**Computed minimum direct gap and ionisation energy of selected films with (100) faces**

This table contains calculated values of minimum direct gap and ionisation energy for 10 films with (100) faces. All calculations were done in the unnamed code using HSEsol. The crystal structures had been relaxed with PBE before these calculations.

| crystal | crystal structure | film | minimum direct gap (eV) | ionisation energy (eV) |
|---|---|---|---|---|
| La4Se3N2(100) | Pnnm | 14.4 Å | 1.15 | 3.633 |
| SnPb4S5(100) | I4/mmm | 8.5 Å | 1.73 | 4.909 |
| Al9SbAs2N6(100) | – | 10 Å, Sb at the surface | 2.02 | 5.645 |
| KLaHf2O6(100) | Imm2 | 11.7 Å | 5.32 | 6.950 |
| TiWO5(100) | Pmn2_1 | 9.5 Å | 2.87 | 7.648 |
| TaVO5(100) | Pmn2_1 | 9.4 Å | 3.21 | 7.701 |
| KAlClF3(100) | – | 7 Å, Cl at the surface | 6.53 | 8.790 |
| TiSiO4(100) | Cmmm | 6.3 Å | 5.10 | 9.075 |
| SiO2(100) | – | 8 Å, O at the surface | 6.44 | 10.008 |
| KAlF4(100) | – | 7 Å, F at the surface | 8.51 | 10.742 |

KAlF4(100) has the largest minimum direct gap (8.51 eV) and La4Se3N2(100) the smallest (1.15 eV). Crystals with a larger minimum direct gap mostly also have a higher ionisation energy.

KLaHf2O6(100) has a larger minimum direct gap than TaVO5(100) (5.32 eV against 3.21 eV), but its ionisation energy is lower (6.950 eV against 7.701 eV). Averaged over the 3 crystals that contain potassium, the minimum direct gap is 6.79 eV, compared with 3.22 eV for the remaining crystals.